Using WC in GPAW 26.7.0, we calculated the mean nearest-neighbour distance, density of states near the Fermi level, lattice parameter c and Fermi velocity of 6 crystals of space group P-3m1, which the table below summarizes.

| crystal | mean nearest-neighbour distance (Å) | DOS within 0.2 eV of the Fermi level (states/eV per atom) | c (Å) | mean Fermi velocity (×10⁵ m/s) |
|---|---|---|---|---|
| Al2Cu | 2.551 | 0.23 | 6.196 | 10.547 |
| CuAgSn2 | 2.675 | 0.34 | 5.319 | 10.725 |
| CuAgGe2 | 2.516 | 0.35 | 5.270 | 9.235 |
| In2CuAg | 2.668 | 0.42 | 5.301 | 10.430 |
| CuAgSb2 | 2.702 | 0.43 | 5.358 | 7.706 |
| PdPt2 | 2.759 | 1.90 | 6.798 | 3.483 |

Values of the Fermi velocity lie between 3.483 ×10⁵ m/s, for PdPt2, and 10.725 ×10⁵ m/s, for CuAgSn2. Where the density of states near the Fermi level is higher, the Fermi velocity is usually lower. Compared with Al2Cu, CuAgSn2 has a higher density of states near the Fermi level (0.34 states/eV per atom against 0.23 states/eV per atom) but a higher Fermi velocity (10.725 ×10⁵ m/s against 10.547 ×10⁵ m/s), contrary to the trend.